Each of the 9 point defects in crystals that contain iron in the table was calculated with r2SCAN in the unnamed code, and the columns give the resulting maximum shift of a host atom, density of states near the Fermi level and defect formation energy.

```
crystal     crystal structure                                             defect  max. shift of a host atom (Å)  DOS within 0.4 eV of the Fermi level (states/eV per atom)  defect formation energy (eV)
FeCu2SnSe4              I-42m                       Sn vacancy, cell of 31 atoms                            0.1                                                      0.443                          2.12
Zr6Al2Fe                P-62m                       Al vacancy, cell of 26 atoms                            0.3                                                      1.077                          2.79
LaFeSi                 P4/nmm                  La interstitial, cell of 25 atoms                            0.3                                                      0.645                          2.47
Fe7Pt                   Im-3m                   N interstitial, cell of 33 atoms                            0.3                                                      0.510                          0.52
Ga5Fe3Co8                R-3m  Ga-on-Fe antisite (site 1 of 2), cell of 48 atoms                            0.0                                                      0.522                          0.62
Cr2FeS4                spinel                   S interstitial, cell of 29 atoms                            1.1                                                      0.249                          1.95
FeNi                   P4/mmm                       Fe vacancy, cell of 31 atoms                            0.1                                                      0.648                          2.03
Ba2FeBiO6               Fm-3m                   H interstitial, cell of 31 atoms                            0.4                                                      0.134                         −0.56
Fe2NiPt                  Cmmm                       Ni vacancy, cell of 31 atoms                            0.1                                                      0.626                          1.74
```

The highest defect formation energy in the table belongs to the Al vacancy in Zr6Al2Fe (2.79 eV), the lowest to the H interstitial in Ba2FeBiO6 (−0.56 eV). Most crystals with a higher defect formation energy also show a higher density of states near the Fermi level, although the pattern is not strict. Compare the Sn vacancy in FeCu2SnSe4 and the Ni vacancy in Fe2NiPt: the defect formation energy is 2.12 eV for the Sn vacancy in FeCu2SnSe4 and 1.74 eV for the Ni vacancy in Fe2NiPt, yet the density of states near the Fermi level of the Sn vacancy in FeCu2SnSe4, 0.443 states/eV per atom, is lower than that of the Ni vacancy in Fe2NiPt, 0.626 states/eV per atom. A further exception is the S interstitial in Cr2FeS4, which has a higher defect formation energy than the N interstitial in Fe7Pt (1.95 eV against 0.52 eV) but a lower density of states near the Fermi level (0.249 states/eV per atom against 0.510 states/eV per atom). Neutral defects are assumed throughout, and atoms are exchanged with the pure elements in computing their energies.